Calculated outward shift of the neighbours, defect formation energy, maximum gap near the Fermi level and maximum shift of a host atom of oxygen vacancies in crystals that contain oxygen

Below are the outward shift of the neighbours, defect formation energy, maximum gap near the Fermi level and maximum shift of a host atom of 16 oxygen vacancies in crystals that contain oxygen. They come from PBE calculations in VASP.

```
crystal    crystal structure                                                                                defect  mean outward shift of neighbours (Å)  defect formation energy (eV)  max. gap near the Fermi level (eV)  max. shift of a host atom (Å)
Mg2Zr3O8              P6_3mc                                   O vacancy (next to 1 Mg and 3 Zr), cell of 25 atoms                                -0.028                          6.81                                 1.9                           0.16
Mg2ZnO3                P-3m1  O vacancy (next to 6 Mg), +1.2% biaxial strain in the (0001) plane, cell of 23 atoms                                 0.013                          6.64                                 1.0                           0.01
Mg4MnO5                 R-3m                                             O vacancy (site 3 of 3), cell of 39 atoms                                 0.017                          6.62                                 0.2                           0.02
Mg5ZnO6                P-6m2                                             O vacancy (site 2 of 4), cell of 35 atoms                                 0.025                          6.28                                 1.4                           0.08
ScAlCu2O4              P-3m1                                   O vacancy (next to 1 Cu and 3 Sc), cell of 31 atoms                                -0.108                          5.39                                 1.1                           0.34
Mg3Zn2O5                C2/m                                   O vacancy (next to 3 Mg and 3 Zn), cell of 29 atoms                                -0.057                          4.83                                 2.3                           0.28
LiHO                       –                                                    O vacancy, sheet, cell of 23 atoms                                -1.063                          4.13                                 3.3                           1.06
InGaZnO4                 R3m                                   O vacancy (next to 1 Ga and 3 In), cell of 27 atoms                                 0.009                          4.12                                 0.4                           0.16
HfSn3O8                 P2/m                                             O vacancy (site 2 of 4), cell of 23 atoms                                -0.030                          3.96                                 0.9                           0.19
MgZn2O3               Cmc2_1                                            O vacancy (next to 4 Zn), cell of 23 atoms                                -0.164                          3.80                                 1.6                           0.22
KNiP3O9                   R3                                             O vacancy (site 3 of 3), cell of 27 atoms                                -0.181                          3.77                                 2.1                           0.19
Mg2Sn3O8              P6_3mc                                            O vacancy (next to 3 Sn), cell of 25 atoms                                -0.046                          3.77                                 1.1                           0.08
InCuO2              P6_3/mmc                                                           O vacancy, cell of 31 atoms                                -0.363                          3.69                                 0.6                           0.36
SiGe2SnO8               Cmm2                             O vacancy (next to 1 Ge, 1 Si and 1 Sn), cell of 23 atoms                                -0.080                          3.66                                 1.6                           0.34
SiGeSn2O8                I-4                                            O vacancy (next to 1 Ge), cell of 23 atoms                                -0.306                          3.15                                 1.0                           0.31
GeO2                P4_2/mnm                    O vacancy, −2% biaxial strain in the (001) plane, cell of 23 atoms                                -0.058                          2.04                                 1.2                           0.09
```

The O vacancy in Mg5ZnO6 has the largest outward shift of the neighbours, 0.025 Å. The O vacancy in LiHO has the smallest outward shift of the neighbours, -1.063 Å. Crystals with a larger outward shift of the neighbours tend to have a smaller maximum shift of a host atom. An exception is the O vacancy in InGaZnO4. Its outward shift of the neighbours of 0.009 Å is larger than the -0.046 Å of the O vacancy in Mg2Sn3O8. Its maximum shift of a host atom of 0.16 Å is larger than the 0.08 Å of the O vacancy in Mg2Sn3O8.

The defects are neutral, and their energies are given for exchange of atoms with the pure elements.